For 17 crystals of space group C2/m that contain nitrogen, the shear modulus and density were calculated with PET-MAD-S 1.6 using UPET, and the results are collected below.

\begin{tabular}{lrr}
\hline
crystal & shear modulus (GPa) & density (g/cm³) \\
\hline
ScAl2In3N6 & 129 & 6.69 \\
MgCd2C3N6 & 32 & 4.13 \\
Sb2AsNF & 13 & 5.53 \\
ZrTi5N6 & 148 & 5.72 \\
ZrTaNbN3 & 90 & 10.00 \\
Ti5SnN6 & 165 & 6.07 \\
Sc5AlN6 & 167 & 4.30 \\
Sc4GaInN6 & 129 & 5.51 \\
WMo3N4 & 167 & 10.96 \\
Zr2Ti2NbN5 & 132 & 6.74 \\
Sc4AlN5 & 164 & 4.30 \\
Sc4InN5 & 140 & 5.24 \\
Zr8CN7 & 140 & 7.10 \\
Ti5C2N3 & 172 & 5.16 \\
Y2ScAl3N6 & 115 & 4.93 \\
Sc4GaN5 & 142 & 4.85 \\
HfTi2CN2 & 161 & 8.25 \\
\hline
\end{tabular}

- Ti5C2N3 has the highest shear modulus (172 GPa) and Sb2AsNF the lowest shear modulus (13 GPa).
- Compared across the table, shear modulus and density follow no evident pattern.
- The shear modulus decreases steadily down the group: Sc4AlN5 164 GPa, Sc4GaN5 142 GPa, Sc4InN5 140 GPa.